## Calculated longitudinal speed of sound, minimum optical phonon frequency, Poisson's ratio and formation energy for crystals of space group C2

All 16 crystals of space group C2 in the table were run through MACE 0.3.16 with MACE-MPA-0 to obtain their longitudinal speed of sound, minimum optical phonon frequency, Poisson's ratio and formation energy.

| crystal | longitudinal speed of sound (km/s) | min. optical phonon at Γ (cm⁻¹) | Poisson's ratio | formation energy (eV/atom) |
|---|---|---|---|---|
| AuPtSn6Bi2 | 2.622 | 31.26 | 0.3916 | −0.1502 |
| CdGe2SnO7 | 5.699 | 34.63 | 0.3469 | −1.7194 |
| GaB6As | 6.256 | 38.36 | 0.3681 | 0.0114 |
| Zn2HgO3 | 4.455 | 46.88 | 0.3810 | −1.1216 |
| Mg2SiSnAs4 | 4.753 | 49.52 | 0.3496 | −0.3045 |
| Mg2Ge2Sb3P | 3.855 | 49.69 | 0.3682 | −0.1096 |
| AuBiP2O7 | 3.841 | 58.01 | 0.3501 | −1.7971 |
| Al8Sb4As3P | 5.194 | 61.72 | 0.2932 | −0.3151 |
| Lu3Y3Ta2O14 | 5.660 | 62.15 | 0.2556 | −3.5977 |
| Mg2SiSnP4 | 6.296 | 70.59 | 0.3409 | −0.3869 |
| Hf3Si3N8 | 5.729 | 79.65 | 0.3495 | −1.2302 |
| Al8Cu3Ir | 5.764 | 86.40 | 0.3422 | −0.3140 |
| LaYTa2O8 | 5.434 | 96.61 | 0.3069 | −3.4218 |
| LuYSi2O7 | 6.737 | 101.22 | 0.3046 | −3.4262 |
| Ta3Si4Ge2 | 6.458 | 112.42 | 0.2376 | −0.3788 |
| HfTi5C2N2 | 7.254 | 142.10 | 0.2853 | −1.1249 |

- At the top of the range sits HfTi5C2N2, with a minimum optical phonon frequency of 142.10 cm⁻¹. AuPtSn6Bi2 is at the bottom with 31.26 cm⁻¹.
- As a rule, though with exceptions, the minimum optical phonon frequency is lower in crystals whose Poisson's ratio is higher.
- Not every pair follows the tendency. The Poisson's ratio of Mg2Ge2Sb3P is higher than that of CdGe2SnO7 (0.3682 versus 0.3469), while its minimum optical phonon frequency of 49.69 cm⁻¹ is higher than the 34.63 cm⁻¹ of CdGe2SnO7.